## Computed shear modulus, maximum zone-centre phonon frequency without LO shift, elastic constant C33 and mean nearest-neighbour distance for crystals of space group R3m

This table covers 12 crystals of space group R3m. The shear modulus, maximum zone-centre phonon frequency without LO shift, elastic constant C33 and mean nearest-neighbour distance shown for each were computed with PET-OMat-S, and the runs were done in UPET.

```
crystal      shear modulus (GPa)  max. phonon at Γ, no LO shift (cm⁻¹)  C33 (GPa)  mean nearest-neighbour distance (Å)
Si6SnC7                      149                                898.73        469                                 1.91
HfTaNb2C4                    172                                668.44        464                                 2.25
TaAlSiC                       83                                639.14        290                                 2.26
Ti2AlPt2P                     49                                319.53        236                                 2.55
ZnBe3Se3S                     45                                553.30        148                                 2.22
Al3Ga4As7                     39                                365.47        129                                 2.49
Si3Ge4Sn3                     35                                361.12        114                                 2.53
In7As3P4                      29                                305.72        105                                 2.60
MgZn3CdTe5                    17                                268.35         74                                 2.71
HgZnTe2                       16                                160.69         70                                 2.73
CdHg6Te4Se3                   14                                156.85         61                                 2.79
BaHfPCl                       19                                328.33         61                                 2.77
```

As a rule, the elastic constant C33 is higher where the shear modulus is higher, with some exceptions. Compare BaHfPCl and HgZnTe2. The shear modulus is higher for BaHfPCl (19 GPa against 16 GPa), but the elastic constant C33 of BaHfPCl is lower (61 GPa against 70 GPa), contrary to the trend.